Values of isotopically pure lattice thermal conductivity at 300 K and mean nearest-neighbour distance for 7 crystals of space group R3m that contain germanium are given below. They were calculated with VASP at the PBEsol level. Mean atomic mass comes from the chemical formula, not from the calculations.

| crystal | lattice thermal conductivity at 300 K, single isotopes (W/(m K)) | mean atomic mass (u) | mean nearest-neighbour distance (Å) |
|---|---|---|---|
| GeTe | 4 | 100 | 2.83 |
| GeSe | 4 | 76 | 2.67 |
| CuGeAsTe | 11 | 85 | 2.43 |
| Si3Ge4Sn | 31 | 62 | 2.42 |
| CuGeAsSe | 14 | 73 | 2.36 |
| Si3Ge | 76 | 39 | 2.36 |
| Ge2SiN4 | 46 | 33 | 1.87 |

The mean isotopically pure lattice thermal conductivity at 300 K is 51 W/(m K) for crystals that contain silicon, of which there are 3. For the rest it is 8 W/(m K). In most cases, the crystal with the higher isotopically pure lattice thermal conductivity at 300 K has the lower mean atomic mass. The tendency does not hold for CuGeAsTe and GeSe. Here CuGeAsTe has the higher isotopically pure lattice thermal conductivity at 300 K, 11 W/(m K) against 4 W/(m K), but a higher mean atomic mass, 85 u against 76 u.